Calculated refractive index and effective electron mass of crystals that contain oxygen

Listed here are 11 crystals that contain oxygen with their refractive index and effective electron mass. The values come from calculations with r2SCAN+D3(BJ), run in the unnamed code. The crystal structures had been relaxed with r2SCAN before these calculations.

```
crystal	long-wavelength refractive index	electron mass (mₑ)
Ti2N2O (Cmc2_1)	2.35	0.92
BaSr3O8 (Immm)	1.78	0.61
LaYAl2O6 (Imm2)	2.04	0.78
SiGe3N4O2 (P1)	1.91	0.37
Al3InO6 (R-3)	1.80	0.39
Th4Se3SO4 (I4mm)	2.70	0.50
LuYAl2O6 (Imm2)	1.98	0.80
Ba3SrO8 (Immm)	1.82	0.60
HfZnO3 (R-3)	2.08	0.41
Th4SeS3O4 (I4mm)	2.63	0.50
Sc2TaNbO8 (P2)	2.20	2.11
```

The effective electron mass ranges from 0.37 mₑ for SiGe3N4O2 to 2.11 mₑ for Sc2TaNbO8. The effective electron mass gives little guide to the refractive index here.